**Calculated change in volume per atom, distance to the site's neighbours and maximum gap near the Fermi level of point defects in crystals that contain silicon**

The change in volume per atom, distance to the site's neighbours and maximum gap near the Fermi level listed here for 8 point defects in crystals that contain silicon are calculated values (PBE, CP2K 2026.2).

```
crystal   crystal structure                                           defect  change in volume (%)  mean distance to neighbours (Å)  max. gap near the Fermi level (eV)
HfSiO4                F-43m                       Al-doped, cell of 24 atoms                  2.77                            1.755                                 5.5
Ti2Si3C5                R3m                                         16.7% In                  1.66                            2.225                                 1.1
TiPtSi                I-4m2  25% Ta, −0.8% biaxial strain in the (001) plane                  1.01                            2.562                                 1.0
ZnHgSiS4                I-4                       Ge-doped, cell of 56 atoms                  0.37                            2.248                                 1.7
SiGe                     Cm                       As-doped, cell of 36 atoms                 -0.04                            2.514                                 0.4
Si                  diamond                                          1.85% P                 -0.37                            2.368                                 0.6
Si5SnC6                P3m1                                          5.56% N                 -0.52                            1.949                                 0.5
Si7Ge                 P-43m                        P-doped, cell of 64 atoms                 -0.65                            2.362                                 0.4
```

In this table, a larger change in volume per atom usually comes with a larger maximum gap near the Fermi level. An exception: As-doped SiGe has a larger change in volume per atom than Si5SnC6 with 5.56% N (-0.04 % against -0.52 %), yet its maximum gap near the Fermi level is smaller (0.4 eV against 0.5 eV).